The table gives calculated volume per atom and density for 7 crystals of four elements. The calculations were done in GPAW 26.7.0 at the PBEsol level.

| crystal | volume per atom (Å³) | density (g/cm³) |
|---|---|---|
| Lu6AlGaC2 (P4/mmm) | 20.36 | 9.5 |
| CuAgSnSe3 (Cm) | 24.79 | 5.9 |
| BaSc2SnO6 (R32) | 13.26 | 5.5 |
| Si3Ge3SnC (Cm) | 19.43 | 4.6 |
| Zn3Al2Si3N8 (Pm) | 10.38 | 4.5 |
| Cs2TeBr3Cl3 (R3m) | 33.68 | 4.1 |
| Ca2ZnCl2O2 (I4/mmm) | 16.05 | 3.7 |

The density and the volume per atom do not seem to be connected in any clear way here. The density is the mean atomic mass divided by the volume per atom. With the mass in u and the volume in Å³, multiplying by 1.6605 gives the density in g/cm³. Of all the crystals in the table, Cs2TeBr3Cl3 has the largest volume per atom (33.68 Å³) and Zn3Al2Si3N8 the smallest (10.38 Å³).